Table of Young's modulus, longitudinal speed of sound, Poisson's ratio and Debye temperature for crystals of three elements

This table contains 10 crystals of three elements. Their Young's modulus, longitudinal speed of sound, Poisson's ratio and Debye temperature were computed with MACE-MPA-0 in MACE.

```
crystal               Young's modulus (GPa)  longitudinal speed of sound (km/s)  Poisson's ratio  elastic Debye temperature (K)
W3Mo5N8 (P-6m2)                      565.59                                7.87             0.29                          661.8
Ga2Pd3Pt3 (Fmmm)                     150.72                                4.14             0.35                          267.6
BaCd3O4 (Pm-3m)                      126.22                                4.95             0.31                          346.8
Hf2CN4 (P-3m1)                       107.72                                5.03             0.39                          317.1
MgSeO4 (Cmcm)                        100.99                                5.68             0.23                          475.4
BaCdO2 (P4/mmm)                       90.33                                4.34             0.30                          293.2
GaBiO3 (C2/m)                         85.23                                4.42             0.36                          282.9
Zn2CuO3 (P6_3mc)                      78.89                                5.47             0.40                          331.8
YAlAu (half-Heusler)                  56.35                                3.60             0.35                          197.9
MgCr2Se4 (spinel)                     53.13                                4.40             0.36                          242.1
```

With 661.8 K, the Debye temperature of W3Mo5N8 is the highest in the table. That of YAlAu, 197.9 K, is the lowest. In most cases, the longitudinal speed of sound is higher where the Debye temperature is higher. One departure is seen for Ga2Pd3Pt3, whose Debye temperature of 267.6 K is higher than the 242.1 K of MgCr2Se4, while its longitudinal speed of sound of 4.14 km/s is lower than the 4.40 km/s of MgCr2Se4.